We calculated minimum direct gaps for 17 crystals that contain oxygen. The method was PBE+D3 and the program was CP2K. The results are collected in the table below. A different method, PBEsol, was used to relax the structures first. The mean atomic mass follows from the formula alone. No calculation of the crystal is needed for it.

| crystal | structure | minimum direct gap (eV) | mean atomic mass (u) |
|---|---|---|---|
| SiO2 | I4_1/amd | 6.8 | 20.0 |
| SiGeO4 | Pc | 4.6 | 27.5 |
| ZnSiO3 | R32 | 3.6 | 28.3 |
| Mg2ZnO3 | Immm | 3.6 | 27.0 |
| RbAlO2 | Fd-3m | 3.4 | 36.1 |
| Mg5Zn2O7 | C2/m | 3.4 | 26.0 |
| GeO2 | P3_221 | 3.3 | 34.9 |
| SiGeO4 | Cmmm | 3.0 | 27.5 |
| SnPbOF2 | Pmmn | 2.2 | 76.0 |
| MgZnO2 | Cm | 1.9 | 30.4 |
| MgZn3O4 | I-42m | 1.4 | 35.6 |
| Si2As2O | Cmc2_1 | 1.3 | 44.4 |
| SiTeO4 | Cmmm | 1.0 | 36.6 |
| Zn2CdO3 | Immm | 0.8 | 48.5 |
| Mg2Zn2CdO5 | R3m | 0.7 | 37.2 |
| LaBiSe2O | P4/nmm | 0.7 | 104.4 |
| Cd2SnO4 | Pbam | 0.6 | 58.2 |

The minimum direct gap and the mean atomic mass tend to move in opposite directions. A crystal with a larger minimum direct gap usually has a lower mean atomic mass. Not every pair fits. Compare SnPbOF2 (minimum direct gap 2.2 eV, mean atomic mass 76.0 u) with SiTeO4 (minimum direct gap 1.0 eV, mean atomic mass 36.6 u). The minimum direct gap is larger for SnPbOF2, and yet the mean atomic mass is higher. Another exception is RbAlO2 compared with MgZnO2. RbAlO2 has the larger minimum direct gap, 3.4 eV against 1.9 eV. Yet its mean atomic mass is higher, 36.1 u compared with 30.4 u. The largest minimum direct gap in this set belongs to SiO2, and the smallest minimum direct gap belongs to Cd2SnO4. Their values are 6.8 eV and 0.6 eV. Of the crystals in the table, 3 contain cadmium. These have a mean minimum direct gap of 0.7 eV. The other crystals have a mean of 2.9 eV.